For this part of the work we calculated the change in volume per atom and density of states near the Fermi level of 6 gallium-doped crystals that contain germanium, using r2SCAN+rVV10 as implemented in the unnamed code, and the results are collected in the table below.

\begin{tabular}{lrrrr}
\hline
crystal & crystal structure & defect & change in volume (\%) & DOS within 0.4 eV of the Fermi level (states/eV per atom) \\
\hline
Ti3NbSi2Ge2 & Pm & Ga-doped, cell of 32 atoms & 0.277 & 0.53 \\
Fe3Ge & Fm-3m & Ga-doped, cell of 32 atoms & 0.187 & 0.78 \\
CaNiGe & P4/nmm & Ga-doped, cell of 24 atoms & 0.452 & 0.71 \\
Ti3TaSi3Ge & Pmm2 & Ga-doped, cell of 32 atoms & -0.207 & 0.53 \\
Ge2SnSb2Te6 & R3m & Ga-doped, cell of 33 atoms & -0.536 & 0.18 \\
FeCo2Ge & Heusler & Ga-doped, cell of 32 atoms & -0.339 & 0.21 \\
\hline
\end{tabular}

Looking across the table, the change in volume per atom and the density of states near the Fermi level mostly move together, so that a larger change in volume per atom usually comes with a higher density of states near the Fermi level. This tendency does not hold everywhere. Ga-doped Ti3NbSi2Ge2 has a larger change in volume per atom than Ga-doped Fe3Ge (0.277 % against 0.187 %), yet its density of states near the Fermi level of 0.53 states/eV per atom is lower than the 0.78 states/eV per atom of Ga-doped Fe3Ge. Among these crystals, Ga-doped Fe3Ge has the highest density of states near the Fermi level, at 0.78 states/eV per atom, while Ga-doped Ge2SnSb2Te6 has the lowest, at 0.18 states/eV per atom.